Listed: distance to the site's neighbours and change in volume per atom of 7 point defects in crystals that contain bismuth, computed with r2SCAN+D4 in the unnamed code.

```
crystal      crystal structure                      defect  mean distance to neighbours (Å)  change in volume (%)
Mg2BiAsO6                 Cmcm  Cl-doped, cell of 40 atoms                            2.596                  3.46
Bi2S2O                    Cmme  Si-doped, cell of 30 atoms                            2.835                  0.30
Bi2SeO2                 I4/mmm                      25% In                            2.222                  1.02
BaAgBi                P6_3/mmc  Rb-doped, cell of 24 atoms                            3.731                  0.88
Sr2Ca2BiSbO               I4mm   P-doped, cell of 35 atoms                            3.251                 -1.91
Bi2Te2S                   R-3m  As-doped, cell of 35 atoms                            2.963                 -0.80
BiSeO                   I4/mmm   S-doped, cell of 30 atoms                            2.221                 -0.83
```

Knowing the change in volume per atom of a crystal here says little about its distance to the site's neighbours. The largest distance to the site's neighbours is found for Rb-doped BaAgBi (3.731 Å), the smallest for S-doped BiSeO (2.221 Å).